**Single layers, with computed band gap, ionisation energy and net spin moment per atom**

Listed below are the band gap, ionisation energy and net spin moment per atom of 7 single layers. None of the values is taken from experiment: each was calculated with LDA, with GPAW 26.7.0 used for the runs. The geometries were taken from an earlier relaxation carried out with rev-vdW-DF2.

| crystal | band gap (eV) | ionisation energy (eV) | net moment per atom (μB) |
|---|---|---|---|
| Na2ReI6 | 0.6 | 6.14 | 0.33 |
| Ag2ReCl6 | 0.4 | 6.33 | 0.33 |
| MnCl2 | 1.3 | 6.33 | 1.67 |
| CrCl3 | 1.6 | 6.66 | 0.75 |
| LiAgReI6 | 0.2 | 5.80 | 0.33 |
| MnGeCl6 | 0.6 | 6.08 | 0.62 |
| CrBr3 | 1.3 | 6.31 | 0.75 |

- The band gap and the ionisation energy are seen to rise together in most cases, so that crystals with a larger band gap tend to show a higher ionisation energy.
- The trend does not hold for Na2ReI6 and Ag2ReCl6: although Na2ReI6 has the larger band gap of the two (0.6 eV against 0.4 eV), its ionisation energy of 6.14 eV is lower than the 6.33 eV of Ag2ReCl6.
- The highest ionisation energy in the table is found for CrCl3, at 6.66 eV, and the lowest ionisation energy for LiAgReI6, at 5.80 eV.